Computed substitution energy and density of states near the Fermi level across germanium-doped crystals

The table lists the substitution energy and density of states near the Fermi level of 16 germanium-doped crystals, calculated with PBEsol in GPAW.

```
crystal,crystal structure,defect,substitution energy (eV),DOS within 0.4 eV of the Fermi level (states/eV per atom)
WC,Immm,"Ge-doped, −1.5% biaxial strain in the (110) plane, cell of 32 atoms",3.694,0.474
AlFe2O4,spinel,"Ge-doped, cell of 28 atoms",3.192,0.415
B6AsP2N3,Cm,"Ge-doped, cell of 24 atoms",2.160,0.048
ZnSiP2,R3m,"Ge-doped, cell of 28 atoms",1.754,0.257
RuSi,CsCl type,"Ge-doped, cell of 32 atoms",0.844,0.154
LiBi,P4/mmm,"Ge-doped, cell of 32 atoms",0.579,0.335
Ti3AlCo4,Im-3m,"Ge-doped, cell of 32 atoms",0.573,0.889
Pt2MoSi3,Pmc2_1,"Ge-doped, cell of 24 atoms",0.531,0.223
Al,P6_3/mmc,"Ge-doped, +2% biaxial strain in the (0001) plane, cell of 36 atoms",0.323,0.418
GaCo3,P6_3/mmc,"Ge-doped, cell of 24 atoms",-0.010,1.355
SrAl4,I4/mmm,"Ge-doped, cell of 25 atoms",-0.083,0.296
BaSrSi4,P2/m,"Ge-doped, cell of 24 atoms",-0.119,0.282
Ag3As,P6_3cm,"Ge-doped, cell of 24 atoms",-0.224,0.232
Ca2LiTl,Heusler,"Ge-doped, cell of 32 atoms",-0.368,0.496
Cr3Ga,Pm-3n,"Ge-doped, cell of 32 atoms",-0.463,0.659
Li9Al4,C2/m,"Ge-doped, cell of 26 atoms",-0.703,0.242
```

For these crystals, knowing the substitution energy says little about the density of states near the Fermi level. With substitution energy values of 0.579 eV and 0.573 eV, Ge-doped LiBi and Ge-doped Ti3AlCo4 are close in substitution energy. Their density of states near the Fermi level values, 0.335 states/eV per atom and 0.889 states/eV per atom, are clearly apart. Only neutral defects are treated. The energies assume that atoms are exchanged with the pure elements.